For 10 crystals of space group Pm-3m, the Debye temperature and density were calculated with PET-MAD-S 1.6+D3(BJ) in UPET. The values are given below.

```
crystal   elastic Debye temperature (K)  density (g/cm³)
Rb8Se3S                          139.59            3.211
Ba3CaBr8                         149.84            4.252
Rb8SeS3                          153.46            3.050
Ba3CaCl8                         207.05            3.352
Na8Se3S                          293.21            2.570
Ba3SrF8                          314.63            4.827
Na8SeS3                          342.43            2.161
BaSr3F8                          359.03            4.517
Ca4Se3S                          361.87            3.568
Na3LiH4                          616.12            1.393
```

Na3LiH4 has the highest Debye temperature (616.12 K) and Rb8Se3S the lowest Debye temperature (139.59 K). No tendency linking the Debye temperature to the density can be made out from these values.